The table below lists the ionisation energy and electron affinity of 9 films with (100) faces, all calculated with PBEsol in VASP. Before these calculations, the crystal structures had been relaxed with PBE.

| crystal | crystal structure | film | ionisation energy (eV) | electron affinity (eV) |
|---|---|---|---|---|
| MnO2(100) | rutile | 4.5 Å | 6.664 | 6.63 |
| PdPtS2(100) | P2/m | 9.2 Å | 5.450 | 5.32 |
| TiBrCl(100) | P4/nmm | 4.6 Å | 3.471 | 3.37 |
| Al3AsP2(100) | I-4m2 | 7.9 Å | 5.573 | 4.38 |
| Al3B2P5(100) | Imm2 | 5.4 Å | 5.327 | 5.24 |
| LiP5(100) | Pna2_1 | 5.3 Å | 4.579 | 3.93 |
| HfSnO4(100) | P-42_1m | 4.8 Å | 7.836 | 5.59 |
| SrCaH4(100) | Pmn2_1 | 9.3 Å | 4.325 | 1.28 |
| Lu2Si3N4O3(100) | P-42_1m | 7.6 Å | 4.541 | 3.30 |

One trend stands out: when the ionisation energy is higher, the electron affinity is in most cases larger too. Not every pair follows it. Compare Al3AsP2(100) and PdPtS2(100): the ionisation energy of Al3AsP2(100) is 5.573 eV, that of PdPtS2(100) is 5.450 eV, but for the electron affinity we find 4.38 eV for Al3AsP2(100) and 5.32 eV for PdPtS2(100), so the electron affinity of Al3AsP2(100) is smaller.